## Computed mean nearest-neighbour distance, minimum direct gap and density of crystals of three elements

Listed here are 11 crystals of three elements, each with its mean nearest-neighbour distance, minimum direct gap and density as calculated in the unnamed code at the PBEsol level.

| crystal | mean nearest-neighbour distance (Å) | minimum direct gap (eV) | density (g/cm³) |
|---|---|---|---|
| MgZn2N2 (P-3m1) | 2.080 | 0.304 | 5.625 |
| LaNbS4 (I4_1/a) | 2.393 | 1.226 | 4.148 |
| In2Si2O7 (C2/m) | 1.722 | 2.871 | 4.995 |
| Li7NbO6 (R3) | 1.919 | 4.064 | 3.084 |
| In6AsP5 (P3m1) | 2.551 | 0.272 | 4.921 |
| ZnBeS2 (I-42d) | 2.157 | 2.973 | 3.489 |
| CuBiS2 (Pnma) | 2.350 | 0.643 | 6.595 |
| Li3BiS3 (R3c) | 2.412 | 2.684 | 4.054 |
| HfSn3O8 (R-3m) | 2.181 | 1.914 | 8.411 |
| PbTiO3 (R3m) | 1.990 | 2.279 | 8.175 |
| GeSnTe2 (Cm) | 2.928 | 0.240 | 6.508 |

Of all the crystals in the table, GeSnTe2 has the largest mean nearest-neighbour distance at 2.928 Å, while In2Si2O7 has the smallest at 1.722 Å. There is a general tendency for the mean nearest-neighbour distance to be smaller in crystals whose minimum direct gap is larger, with some exceptions. The tendency does not hold for Li3BiS3 and MgZn2N2. Although the minimum direct gap of Li3BiS3 is larger (2.684 eV against 0.304 eV), its mean nearest-neighbour distance is larger than that of MgZn2N2 (2.412 Å against 2.080 Å).